I ran 13 films with (010) faces through GPAW at the HSE06@PBE level. The table gives their minimum direct gap, ionisation energy and electron affinity. Before these runs, the structures were relaxed with a different method, PBEsol.

```
crystal	crystal structure	film	minimum direct gap (eV)	ionisation energy (eV)	electron affinity (eV)
GeSnTe2(010)	Cm	8.6 Å	1.0	4.6	3.800
GaIn2P3(010)	Imm2	12.1 Å	1.9	5.5	3.605
GaInAsP(010)	Cm	4.1 Å	2.6	5.7	3.385
Sn2PbO3(010)	P2_1/m	5.9 Å	2.2	5.0	3.381
NaLiAl2Se4(010)	C222_1	9.6 Å	2.1	5.0	3.024
YTlBr4(010)	Cmmm	15.7 Å	4.2	7.0	2.983
Si5Sn(010)	Imm2	5.9 Å, H-capped	1.8	4.7	2.887
Sr3As4(010)	Fdd2	13.3 Å	1.3	3.7	2.515
LaTaO4(010)	Cmc2_1	7.3 Å	5.4	7.6	2.360
Mg3Zn2O5(010)	Immm	8.5 Å	4.2	6.5	2.325
ZrHfO4(010)	Pmmn	7.1 Å	5.5	7.0	1.605
CaPbF4(010)	P2_1/m	3.8 Å	6.5	8.1	1.593
ZrO2(010)	P2_1/c	5.2 Å	3.6	5.0	1.340
```

Ionisation energy and minimum direct gap tend to go together. Where the ionisation energy is higher, the minimum direct gap is usually larger too. It doesn't hold for every pair. GaIn2P3(010) has an ionisation energy of 5.5 eV and Sn2PbO3(010) one of 5.0 eV. Still, the minimum direct gap of GaIn2P3(010) (1.9 eV) is smaller than that of Sn2PbO3(010) (2.2 eV).

CaPbF4(010) has the largest minimum direct gap, at 6.5 eV. GeSnTe2(010) has the smallest, at 1.0 eV. The 3 crystals that contain tin have a mean minimum direct gap of 1.7 eV. The others average 3.7 eV.